Using Quantum ESPRESSO 7.5 and PBEsol, I worked out the formation energies of 9 crystals that contain indium. The results are gathered in the table. The mean atomic mass in the table follows from the formula alone, not from any calculation.

| crystal | formation energy (eV/atom) | mean atomic mass (u) |
|---|---|---|
| Ba2In2O5 (I4/mmm) | -1.95 | 65 |
| LaIn4Bi3O12 (Pm) | -1.69 | 71 |
| AlIn4As3N2 (C2) | -0.18 | 74 |
| Zr4In2CN (P-3m1) | -1.02 | 78 |
| GaIn2As2P (Cm) | -0.24 | 80 |
| In2AsP (Pmn2_1) | -0.19 | 84 |
| Ga4InSb2As3 (Cm) | -0.20 | 86 |
| Al3In5Sb6P2 (Pm) | -0.11 | 90 |
| GaInTeSe (P4mm) | -0.09 | 98 |

GaInTeSe has the highest formation energy here (-0.09 eV/atom), while Ba2In2O5 sits at the other end with -1.95 eV/atom. I see a general tendency for the formation energy to be higher when the mean atomic mass is higher. It is a tendency, not a law.

The rule does not hold for GaIn2As2P compared with AlIn4As3N2. Its mean atomic mass is higher (80 u versus 74 u), but its formation energy is lower (-0.24 eV/atom versus -0.18 eV/atom). The 4 crystals that contain arsenic average -0.20 eV/atom in formation energy. The remaining ones average -0.97 eV/atom.